The table gives the formation energy and mean nearest-neighbour distance calculated for 11 crystals of space group P6/mmm. The calculations were performed with VASP at the r2SCAN level. The mean atomic mass was obtained from the formula and not from the calculations.

```
crystal  mean atomic mass (u)  formation energy (eV/atom)  mean nearest-neighbour distance (Å)
BaTl2                  182.03                      -0.427                                3.295
ScPt5                  170.06                      -0.540                                2.705
In2Tl                  144.67                       0.015                                3.191
LuNi5                   78.07                      -0.307                                2.457
SrGa2                   75.69                      -0.607                                2.811
LaNi5                   72.06                      -0.250                                2.507
La2O3                   65.16                      -3.496                                2.457
CaGa2                   59.84                      -0.582                                2.730
LaNi3B2                 56.10                      -0.322                                2.273
ZrC2                    38.42                       0.661                                2.068
ZrNb3B8                 38.04                      -0.830                                2.013
```

The largest mean nearest-neighbour distance in the table is found for BaTl2 (3.295 Å), and the smallest for ZrNb3B8 (2.013 Å). A tendency for the mean nearest-neighbour distance to be larger in crystals whose mean atomic mass is higher can be seen in the table. A deviation is observed for LuNi5 compared with CaGa2. Its mean atomic mass is higher (78.07 u against 59.84 u), but its mean nearest-neighbour distance (2.457 Å) is smaller than that of CaGa2 (2.730 Å). Likewise, ScPt5 has a higher mean atomic mass than SrGa2 (170.06 u and 75.69 u, respectively), yet the mean nearest-neighbour distance of ScPt5 is smaller (2.705 Å compared with 2.811 Å).